Let's start with the table. It holds the density, shear modulus, bulk modulus and minimum optical phonon frequency of 12 crystals that contain selenium, all computed with PET-MAD-S 1.6 in UPET 0.3.1.

```
crystal      structure  density (g/cm³)  shear modulus (GPa)  bulk modulus (GPa)  min. optical phonon at Γ (cm⁻¹)
CsNa3Se6            Cm              3.9                10.22                18.8                               31
Hf2Te3Se            Pm              7.3                14.42                19.4                               57
Li4PbSe2I2      P4/mmm              4.3                12.12                24.6                               24
ScAuSe2           P3m1              6.4                11.22                29.4                               72
NaSbTeSe           R3m              5.0                17.19                31.5                               52
Mg4Te2SeS           Cm              3.3                16.06                42.6                               53
Be3Cd4Te6Se         Cm              5.5                20.89                45.2                               29
MgCdHgSe3         P3m1              5.6                15.39                47.6                               25
MgZnSe2         Pmc2_1              4.2                21.72                53.5                               52
ZnHg2SeS2           Cm              6.8                18.63                56.8                               23
ScAg3Bi2Se6      P-3m1              7.3                19.53                60.8                               16
Nb2SeS           P-6m2              7.4                85.49               146.5                              135
```

The minimum optical phonon frequency is highest for Nb2SeS (135 cm⁻¹) and lowest for ScAg3Bi2Se6 (16 cm⁻¹). If you look for a relation between the bulk modulus and the minimum optical phonon frequency here, you won't find a clear one.